Calculations with PBEsol in Elk gave the minimum direct gaps of 9 crystals that contain cadmium shown in the table. The mean atomic mass listed for each crystal follows directly from its formula.

| crystal | minimum direct gap (eV) | mean atomic mass (u) |
|---|---|---|
| ZnCdTe2 (P3m1) | 0.72 | 108.2 |
| MgCd3Se4 (P-43m) | 0.98 | 84.7 |
| Cd3SeS2 (I-4m2) | 0.76 | 80.1 |
| ZnCd3Se4 (P-43m) | 0.63 | 89.8 |
| ZnCdSe2 (P-4m2) | 0.71 | 83.9 |
| Cd3Te2Se (I-4m2) | 0.48 | 111.9 |
| CdZnS2 (P-4m2) | 1.36 | 60.5 |
| ZnCdSe2 (R3m) | 0.62 | 83.9 |
| MgCd2S3 (P3m1) | 1.49 | 57.6 |

Of all entries, MgCd2S3 has the largest minimum direct gap, at 1.49 eV, and Cd3Te2Se the smallest, at 0.48 eV. A larger minimum direct gap mostly goes with a lower mean atomic mass. ZnCdTe2 and ZnCdSe2 (R3m) do not follow this tendency. The minimum direct gap of ZnCdTe2 is larger (0.72 eV vs. 0.62 eV), yet its mean atomic mass is higher than that of ZnCdSe2 (R3m) (108.2 u vs. 83.9 u). Crystals that contain sulfur (3 entries) have a mean minimum direct gap of 1.20 eV, the others one of 0.69 eV.